This table holds band gap, formation energy and mean nearest-neighbour distance of 11 crystals of space group P-3m1 that contain fluorine. Each value is a PBEsol result from GPAW 26.7.0.

| crystal | band gap (eV) | formation energy (eV/atom) | mean nearest-neighbour distance (Å) |
|---|---|---|---|
| LuScF6 | 5.97 | -3.91 | 2.1298 |
| Cs2ZrF6 | 7.11 | -3.44 | 2.2483 |
| Cs2HfF6 | 7.38 | -3.44 | 2.2499 |
| Rb2ZrF6 | 7.03 | -3.42 | 2.2029 |
| Cs2TiF6 | 5.03 | -3.28 | 2.1564 |
| Cs2SnF6 | 5.64 | -2.79 | 2.2354 |
| CsRbSnF6 | 5.54 | -2.77 | 2.2166 |
| TiTl2F6 | 3.70 | -2.71 | 2.1067 |
| K3MgCd2F9 | 4.03 | -2.69 | 2.2525 |
| Ca2NF | 1.62 | -1.99 | 2.4268 |
| K9Te3HF2 | 2.76 | -1.38 | 2.8253 |

Band gap and formation energy tend to move in opposite directions. A larger band gap usually comes with a lower formation energy. The tendency does not always hold. For Cs2ZrF6, the band gap is larger than for LuScF6 (7.11 eV against 5.97 eV), and still its formation energy is higher (-3.44 eV/atom against -3.91 eV/atom). Split the table into the 5 crystals that contain caesium and the rest. The mean band gap is 6.14 eV in the first group and 4.19 eV in the second.